Below are the maximum zone-centre phonon frequency without LO shift, elastic constant C12 and elastic constant C11 of 12 crystals of space group P3m1, all calculated with PET-OMAD-S using UPET. Calculations of this kind do not show whether all of these crystals can be made, and some of them exist only on paper.

```
crystal     max. phonon at Γ, no LO shift (cm⁻¹)  C12 (GPa)  C11 (GPa)
Ga2SbAs                                   237.52         34         92
ZnCd2TeS2                                 301.86         38         77
KAu3IN                                    504.37         41         53
Al2GaAs3                                  362.59         42        122
AlGa2SbP2                                 414.72         46        119
BeCd3Se2S2                                564.80         46         77
AlIn3P4                                   418.35         51        114
In6PN5                                    557.36         91        167
Al2InN3                                   774.87        109        295
HfV2CN2                                   681.31        169        471
Ta2WMoN4                                  646.15        197        595
TaWPC                                     710.15        230        213
```

The maximum zone-centre phonon frequency without LO shift is highest for Al2InN3 (774.87 cm⁻¹) and lowest for Ga2SbAs (237.52 cm⁻¹). The elastic constant C12 and the maximum zone-centre phonon frequency without LO shift tend to move together in this set: crystals with a higher elastic constant C12 usually have a higher maximum zone-centre phonon frequency without LO shift.

The tendency does not hold for AlGa2SbP2 and KAu3IN. With 46 GPa against 41 GPa, AlGa2SbP2 has the higher elastic constant C12, but its maximum zone-centre phonon frequency without LO shift, 414.72 cm⁻¹, is lower than that of KAu3IN, 504.37 cm⁻¹. I split the table into the 3 crystals that contain gallium and the others. The mean maximum zone-centre phonon frequency without LO shift is 338.28 cm⁻¹ in the first group and 573.25 cm⁻¹ in the second.